For this exercise we take 12 crystals that contain nickel and tabulate their volume per atom and density, values that were calculated with r2SCAN using VASP. Note that the column for the mean atomic mass comes from the formula alone and not from the calculations.

| crystal | mean atomic mass (u) | volume per atom (Å³) | density (g/cm³) |
|---|---|---|---|
| Ni2Pd7Sn2Sb (P-3m1) | 101.8 | 15.50 | 10.9 |
| Ni3Pb (Cu3Au type) | 95.8 | 13.38 | 11.9 |
| MnFeNiPt (P4mm) | 91.1 | 13.40 | 11.3 |
| HfNiSi2 (Pmma) | 73.3 | 14.94 | 8.2 |
| HfNiSi2 (P4/mmm) | 73.3 | 14.00 | 8.7 |
| Ni6MoSn (Pmm2) | 70.9 | 12.03 | 9.8 |
| NiCu3Ru (I4mm) | 70.1 | 11.77 | 9.9 |
| Co4Ni5Cu3 (Pmm2) | 60.0 | 10.94 | 9.1 |
| Ni8SiGe3 (Imm2) | 59.6 | 11.32 | 8.7 |
| Al2NiCu4Ag (R3m) | 59.3 | 12.64 | 7.8 |
| HfTiNi2O6 (R3) | 44.0 | 10.58 | 6.9 |
| CaNi2O4 (I4_1/a) | 31.6 | 11.28 | 4.7 |

Broadly speaking, the crystals with a larger volume per atom are also those with a higher mean atomic mass, though the link is a tendency rather than a rule. One exception is HfNiSi2 (Pmma) compared with Ni3Pb. Its volume per atom of 14.94 Å³ exceeds the 13.38 Å³ of Ni3Pb, while its mean atomic mass of 73.3 u is lower than the 95.8 u of Ni3Pb. The volume per atom ranges from 10.58 Å³ for HfTiNi2O6 up to 15.50 Å³ for Ni2Pd7Sn2Sb.